The work function and density of states near the Fermi level of films with (11-20) faces that contain nitrogen

Here are the work function and density of states near the Fermi level I calculated for 10 films with (11-20) faces that contain nitrogen, using PBE as implemented in CP2K. I should add that the structures used here had already been relaxed with PBEsol.

```
crystal,crystal structure,film,work function (eV),DOS within 0.2 eV of the Fermi level (states/eV per atom)
Ga2CuSiN4(11-20),P-6m2,8.0 Å,5.07,0.21
Ti4C3N(11-20),R-3m,7.6 Å,3.70,0.33
Ti2N(11-20),R-3m,7.5 Å,3.12,0.98
ZrTiN2(11-20),P-6m2,7.6 Å,3.48,0.54
ZrHfN2(11-20),P-6m2,9.4 Å,3.81,0.50
MoN(11-20),P6_3/mmc,7.1 Å,4.00,0.59
Zr2CN(11-20),R-3m,9.8 Å,3.09,0.39
TaN(11-20),WC type,7.3 Å,4.51,0.52
VN(11-20),WC type,6.8 Å,4.05,0.65
WMo2N3(11-20),P-6m2,8.5 Å,4.34,0.57
```

Ga2CuSiN4(11-20) comes out with the largest work function in the table (5.07 eV), and Zr2CN(11-20) with the smallest work function (3.09 eV). As far as this table goes, the density of states near the Fermi level shows no clear dependence on the work function.

Averaged over the 3 crystals that contain titanium, the work function is 3.43 eV, compared with 4.12 eV for the rest. Ti2N(11-20) and Zr2CN(11-20) have nearly the same work function, 3.12 eV and 3.09 eV, yet their densities of states near the Fermi level differ clearly, at 0.98 states/eV per atom and 0.39 states/eV per atom.